The following table gathers calculated values of the density of states near the Fermi level and maximum atomic spin moment for 10 point defects in crystals that contain iron. All of them come from PBEsol calculations carried out in GPAW 26.7.0. The crystal structures had been relaxed beforehand with r2SCAN.

\begin{tabular}{lrrrr}
\hline
crystal & crystal structure & defect & DOS within 0.4 eV of the Fermi level (states/eV per atom) & max. spin moment of an atom (μB) \\
\hline
Fe & fcc & 3.7\% Co & 1.5 & 2.47 \\
FeCo2Ge & Heusler & Ga-doped, cell of 32 atoms & 1.1 & 2.69 \\
Fe3Ge & Cu3Au type & Sb-doped, cell of 32 atoms & 1.1 & 2.16 \\
AlFe3 & Fm-3m & Hg-doped, cell of 32 atoms & 1.0 & 2.41 \\
FeCo & CsCl type & Be-doped, cell of 32 atoms & 1.0 & 2.65 \\
Fe11Si5 & Pm-3m & 20\% Sb & 0.9 & 2.65 \\
Fe5SiB2 & I4/mcm & Al-doped, cell of 32 atoms & 0.9 & 2.08 \\
Fe2B & I4/mcm & C-doped, cell of 24 atoms & 0.8 & 1.89 \\
GaFe3 & Cu3Au type & Sn-doped, cell of 32 atoms & 0.7 & 2.28 \\
Sr2FeClO3 & P4/nmm & 16.7\% N & 0.4 & 3.45 \\
\hline
\end{tabular}

In this table, the maximum atomic spin moment and the density of states near the Fermi level show no clear relation to each other. Of the crystals in the table, Sr2FeClO3 with 16.7% N has the largest maximum atomic spin moment, at 3.45 μB, and C-doped Fe2B the smallest, at 1.89 μB.